### Table of elastic constant C12, Young's modulus and volume per atom for crystals of four elements

Listed below are 10 crystals of four elements with their elastic constant C12, Young's modulus and volume per atom, all calculated with SevenNet-0 using SevenNet.

| crystal | structure | C12 (GPa) | Young's modulus (GPa) | volume per atom (Å³) |
|---|---|---|---|---|
| TaWMoP3 | P3m1 | 165.63 | 172 | 15.0 |
| LaTiSO2 | P4/mmm | 159.90 | 144 | 15.3 |
| Al2GeSnO6 | R3 | 129.10 | 170 | 10.5 |
| NaTi4BiO8 | R3m | 92.53 | 74 | 12.4 |
| La2Cu2PbO6 | I4/mmm | 87.37 | 98 | 13.8 |
| Mg2Zn3Cd2O7 | R3m | 80.31 | 85 | 13.6 |
| AlGaIn2Se6 | P-6m2 | 62.53 | 17 | 25.4 |
| GaAuTeSe | R3m | 49.20 | 25 | 28.7 |
| Ca2MgSbN | P4/mmm | 36.00 | 90 | 21.0 |
| GaIn3Sb2As2 | P3m1 | 29.32 | 36 | 31.4 |

TaWMoP3 has the highest elastic constant C12 in the set, 165.63 GPa, while GaIn3Sb2As2 has the lowest elastic constant C12, 29.32 GPa. As a tendency, the elastic constant C12 increases with the Young's modulus. The tendency does not hold for Ca2MgSbN and NaTi4BiO8. Although Ca2MgSbN has a higher Young's modulus, 90 GPa against 74 GPa, its elastic constant C12 of 36.00 GPa is lower than the 92.53 GPa of NaTi4BiO8. The 3 crystals that contain gallium have a mean elastic constant C12 of 47.02 GPa. The others have a mean elastic constant C12 of 107.26 GPa.

The calculations say nothing about whether each crystal can actually be made. Several of them are hypothetical.